The density of states near the Fermi level, mean nearest-neighbour distance and formation energy of crystals that contain platinum

The table below lists the density of states near the Fermi level, mean nearest-neighbour distance and formation energy of 15 crystals that contain platinum, calculated with PBE in the unnamed code. The mean atomic mass in the table is not a result of the calculations but follows directly from the formula.

<table>
<tr><th>crystal</th><th>mean atomic mass (u)</th><th>DOS within 0.2 eV of the Fermi level (states/eV per atom)</th><th>mean nearest-neighbour distance (Å)</th><th>formation energy (eV/atom)</th></tr>
<tr><td>MnFePt6 (Fm-3m)</td><td>160.16</td><td>0.9</td><td>2.77</td><td>−0.28</td></tr>
<tr><td>NaPt4Sb2 (R-3m)</td><td>149.55</td><td>0.6</td><td>2.75</td><td>−0.28</td></tr>
<tr><td>Pt2Si (antifluorite)</td><td>139.41</td><td>0.6</td><td>2.49</td><td>−0.70</td></tr>
<tr><td>FePt (CsCl type)</td><td>125.46</td><td>1.3</td><td>2.65</td><td>−0.06</td></tr>
<tr><td>Pt2SiGe (Pmm2)</td><td>122.72</td><td>0.5</td><td>2.53</td><td>−0.37</td></tr>
<tr><td>PtIr3Si2Ge2 (Amm2)</td><td>121.65</td><td>0.5</td><td>2.51</td><td>−0.32</td></tr>
<tr><td>NiPtRu2 (C2/m)</td><td>113.98</td><td>1.5</td><td>2.62</td><td>0.09</td></tr>
<tr><td>Nb2CuPt (P4/mmm)</td><td>111.11</td><td>1.1</td><td>2.70</td><td>−0.15</td></tr>
<tr><td>MnCoNi3Pt3 (P-4m2)</td><td>109.40</td><td>1.0</td><td>2.59</td><td>−0.17</td></tr>
<tr><td>PdPt3Si3Ge (Pm)</td><td>106.07</td><td>0.3</td><td>2.45</td><td>−0.59</td></tr>
<tr><td>PdPtRu2Si2 (P-6m2)</td><td>93.30</td><td>0.7</td><td>2.53</td><td>−0.31</td></tr>
<tr><td>ZrPtP2 (P4/nmm)</td><td>87.06</td><td>0.5</td><td>2.64</td><td>−0.78</td></tr>
<tr><td>FeNi6Pt (P4/mmm)</td><td>75.39</td><td>1.3</td><td>2.50</td><td>−0.07</td></tr>
<tr><td>La2TiPtS6 (Fm-3m)</td><td>71.31</td><td>0.4</td><td>2.57</td><td>−1.21</td></tr>
<tr><td>NiCu2PtSi4 (Pm)</td><td>61.65</td><td>0.3</td><td>2.36</td><td>−0.23</td></tr>
</table>

Of the crystals in the table, NiPtRu2 has the highest formation energy, 0.09 eV/atom, and La2TiPtS6 the lowest, −1.21 eV/atom. We can see a general tendency here: where the density of states near the Fermi level is higher, the formation energy is mostly higher as well. Looking closely, Pt2Si and NiCu2PtSi4 do not fit the pattern. The density of states near the Fermi level is 0.6 states/eV per atom for Pt2Si and 0.3 states/eV per atom for NiCu2PtSi4, while the formation energy is −0.70 eV/atom for Pt2Si and −0.23 eV/atom for NiCu2PtSi4, so the formation energy of Pt2Si is lower. For the 4 crystals that contain nickel, the mean formation energy is −0.10 eV/atom, and for all the others it is −0.46 eV/atom.